# Crystals that contain cobalt: mean nearest-neighbour distance, density and formation energy

Below are 14 crystals that contain cobalt. For each one the table gives the mean nearest-neighbour distance, density and formation energy, as calculated with PBE in VASP.

| crystal | structure | mean nearest-neighbour distance (Å) | density (g/cm³) | formation energy (eV/atom) |
|---|---|---|---|---|
| Na2CoNiO4 | P-3m1 | 2.070 | 4.7 | -1.21 |
| Al2GaCo2Pt | Cmmm | 2.508 | 9.4 | -0.56 |
| CoB | Pnma | 1.961 | 7.5 | -0.40 |
| ZnCo2Se4 | spinel | 2.411 | 6.3 | -0.38 |
| FeCoB2 | I-4m2 | 1.956 | 7.1 | -0.38 |
| YHfCoNi | Pmc2_1 | 2.615 | 9.0 | -0.31 |
| TiTaNbCo9 | Amm2 | 2.540 | 9.9 | -0.22 |
| CoSb2 | P2_1/c | 2.538 | 8.2 | -0.17 |
| VCoNi3Mo | C2 | 2.531 | 8.9 | -0.13 |
| Hf2Co | antifluorite | 2.672 | 11.8 | -0.10 |
| CoNiSi2Sb2 | R3m | 2.486 | 6.7 | -0.05 |
| MnFeCoNi | Amm2 | 2.467 | 8.0 | -0.01 |
| InFe2Co4Sb | R-3m | 2.566 | 9.0 | 0.04 |
| CoRu3 | Cu3Au type | 2.639 | 11.6 | 0.15 |

A larger mean nearest-neighbour distance mostly comes with a higher density in this table, though not in every case. Exceptions exist. For Na2CoNiO4, the mean nearest-neighbour distance is 2.070 Å and the density 4.7 g/cm³, for FeCoB2 they are 1.956 Å and 7.1 g/cm³, so the mean nearest-neighbour distance of Na2CoNiO4 is larger while its density is lower. Of all entries, Hf2Co has the largest mean nearest-neighbour distance at 2.672 Å, and FeCoB2 has the smallest mean nearest-neighbour distance at 1.956 Å.